## Results for films that contain silicon: ionisation energy and minimum direct gap

For 9 films that contain silicon, the ionisation energy and minimum direct gap were calculated with HSE06@PBE, using GPAW 26.7.0, and are collected in the following table. Before these calculations, the structures were relaxed with r2SCAN.

```
crystal        crystal structure             film  ionisation energy (eV)  minimum direct gap (eV)
SiGeO4(010)                   Pc            7.1 Å                     9.3                     5.00
ZrSiO4(110)             I4_1/amd            7.0 Å                     9.0                     6.19
SnSiO4(010)                 Cmmm           16.1 Å                     8.5                     3.48
Y2Si2O7(010)              P2_1/c           10.8 Å                     7.7                     5.84
BeSiAs2(110)               I-42d            3.8 Å                     6.0                     2.16
NaLiSiH6(110)              F-43m           10.0 Å                     5.5                     2.88
SiGe2Sn(110)               I-42d  4.2 Å, H-capped                     5.3                     2.65
SiGe2(001)                  C2/c  9.7 Å, H-capped                     4.9                     1.59
HfSiC2(11-20)               P3m1           10.1 Å                     4.1                     2.04
```

The largest minimum direct gap in the table is found for ZrSiO4(110) (6.19 eV), and the smallest for SiGe2(001) (1.59 eV). Where the minimum direct gap is larger, the ionisation energy is mostly higher too. This does not hold for ZrSiO4(110) and SiGeO4(010). The minimum direct gap of ZrSiO4(110) is larger (6.19 eV against 5.00 eV), but its ionisation energy is lower, at 9.0 eV against 9.3 eV. A mean minimum direct gap of 5.13 eV is found for the 4 crystals that contain oxygen, compared with 2.26 eV for the rest.